## Crystals of space group P1: calculated band gap and volume per atom

We calculated the band gap and volume per atom of 17 crystals of space group P1 using PBEsol as implemented in VASP, and the results are collected in the following table.

```json
[
  {"crystal": "Cu2HgPbSeS3", "band gap (eV)": 0.000, "volume per atom (Å³)": 22.4},
  {"crystal": "HfSn3Se8", "band gap (eV)": 0.000, "volume per atom (Å³)": 24.4},
  {"crystal": "La9Pd5Pt", "band gap (eV)": 0.000, "volume per atom (Å³)": 26.7},
  {"crystal": "Al3PdPt3Ge", "band gap (eV)": 0.000, "volume per atom (Å³)": 14.6},
  {"crystal": "Sc2GeTe2Se2", "band gap (eV)": 0.000, "volume per atom (Å³)": 25.4},
  {"crystal": "GaIn5As2P4", "band gap (eV)": 0.378, "volume per atom (Å³)": 25.3},
  {"crystal": "AlIn3AsP3", "band gap (eV)": 0.865, "volume per atom (Å³)": 24.7},
  {"crystal": "Re2MoSe4", "band gap (eV)": 0.944, "volume per atom (Å³)": 20.7},
  {"crystal": "Al6GaInAs8", "band gap (eV)": 1.203, "volume per atom (Å³)": 23.5},
  {"crystal": "Sn4Se5S3", "band gap (eV)": 1.214, "volume per atom (Å³)": 29.4},
  {"crystal": "HfTi7O16", "band gap (eV)": 2.409, "volume per atom (Å³)": 10.9},
  {"crystal": "Hf3Si6Ge3N16", "band gap (eV)": 2.909, "volume per atom (Å³)": 12.3},
  {"crystal": "KNa3H4S4", "band gap (eV)": 3.003, "volume per atom (Å³)": 23.5},
  {"crystal": "Al3GaPb2O8", "band gap (eV)": 3.795, "volume per atom (Å³)": 14.4},
  {"crystal": "Li4Al3GaO8", "band gap (eV)": 4.454, "volume per atom (Å³)": 10.3},
  {"crystal": "HfSiCO6", "band gap (eV)": 4.657, "volume per atom (Å³)": 11.8},
  {"crystal": "NaLi7HfO6", "band gap (eV)": 4.762, "volume per atom (Å³)": 9.4}
]
```

Among the crystals in the table, Sn4Se5S3 has the largest volume per atom (29.4 Å³), whereas NaLi7HfO6 has the smallest (9.4 Å³). A smaller volume per atom is mostly found in crystals whose band gap is larger. Not all pairs follow the trend. For Sn4Se5S3, the band gap is larger than for Cu2HgPbSeS3 (1.214 eV against 0.000 eV), while the volume per atom of Sn4Se5S3 (29.4 Å³) is larger than that of Cu2HgPbSeS3 (22.4 Å³). The 5 crystals that contain oxygen have a mean volume per atom of 11.4 Å³, while the remaining ones average 22.7 Å³. It is usual for PBEsol to give band gaps smaller than the measured ones.